### Table of density of states near the Fermi level, bulk modulus and elastic constant C44: crystals of space group R-3m that contain sulfur

For 10 crystals of space group R-3m that contain sulfur, the density of states near the Fermi level, bulk modulus and elastic constant C44 below were computed with PBEsol using the unnamed code. Mean atomic mass comes from the formula, not from the calculations.

```json
[
  {"crystal": "Ta2CS", "DOS within 0.2 eV of the Fermi level (states/eV per atom)": 0.3, "bulk modulus (GPa)": 226, "mean atomic mass (u)": 101.49, "C44 (GPa)": 91.07},
  {"crystal": "Sc2GeS", "DOS within 0.2 eV of the Fermi level (states/eV per atom)": 0.3, "bulk modulus (GPa)": 90, "mean atomic mass (u)": 48.65, "C44 (GPa)": 77.93},
  {"crystal": "Ir3Sn2S2", "DOS within 0.2 eV of the Fermi level (states/eV per atom)": 0.4, "bulk modulus (GPa)": 135, "mean atomic mass (u)": 125.46, "C44 (GPa)": 57.43},
  {"crystal": "Sc2AsS", "DOS within 0.2 eV of the Fermi level (states/eV per atom)": 0.4, "bulk modulus (GPa)": 99, "mean atomic mass (u)": 49.22, "C44 (GPa)": 83.76},
  {"crystal": "Sc2Ni3S2", "DOS within 0.2 eV of the Fermi level (states/eV per atom)": 0.5, "bulk modulus (GPa)": 108, "mean atomic mass (u)": 47.16, "C44 (GPa)": 66.67},
  {"crystal": "Sc2SeS", "DOS within 0.2 eV of the Fermi level (states/eV per atom)": 0.5, "bulk modulus (GPa)": 98, "mean atomic mass (u)": 50.24, "C44 (GPa)": 76.38},
  {"crystal": "Hf2Ni3S2", "DOS within 0.2 eV of the Fermi level (states/eV per atom)": 0.7, "bulk modulus (GPa)": 157, "mean atomic mass (u)": 85.31, "C44 (GPa)": 53.85},
  {"crystal": "CoNiS2", "DOS within 0.2 eV of the Fermi level (states/eV per atom)": 0.8, "bulk modulus (GPa)": 118, "mean atomic mass (u)": 45.44, "C44 (GPa)": 25.37},
  {"crystal": "Ti2Ni3S2", "DOS within 0.2 eV of the Fermi level (states/eV per atom)": 0.9, "bulk modulus (GPa)": 149, "mean atomic mass (u)": 47.99, "C44 (GPa)": 67.70},
  {"crystal": "Sc3S2", "DOS within 0.2 eV of the Fermi level (states/eV per atom)": 1.0, "bulk modulus (GPa)": 89, "mean atomic mass (u)": 39.80, "C44 (GPa)": 51.66}
]
```

Ta2CS has the highest elastic constant C44 in the table, 91.07 GPa, and CoNiS2 the lowest, 25.37 GPa. The density of states near the Fermi level mostly falls as the elastic constant C44 rises: a higher elastic constant C44 tends to come with a lower density of states near the Fermi level.

Sc2SeS goes against this: its elastic constant C44 is higher than that of Ir3Sn2S2 (76.38 GPa against 57.43 GPa), yet its density of states near the Fermi level is higher (0.5 states/eV per atom against 0.4 states/eV per atom). Ti2Ni3S2 is another exception: its elastic constant C44 is higher than that of Hf2Ni3S2 (67.70 GPa against 53.85 GPa), yet its density of states near the Fermi level of 0.9 states/eV per atom is higher than the 0.7 states/eV per atom of Hf2Ni3S2. The 4 crystals that contain nickel average 53.40 GPa in elastic constant C44, the others 73.04 GPa.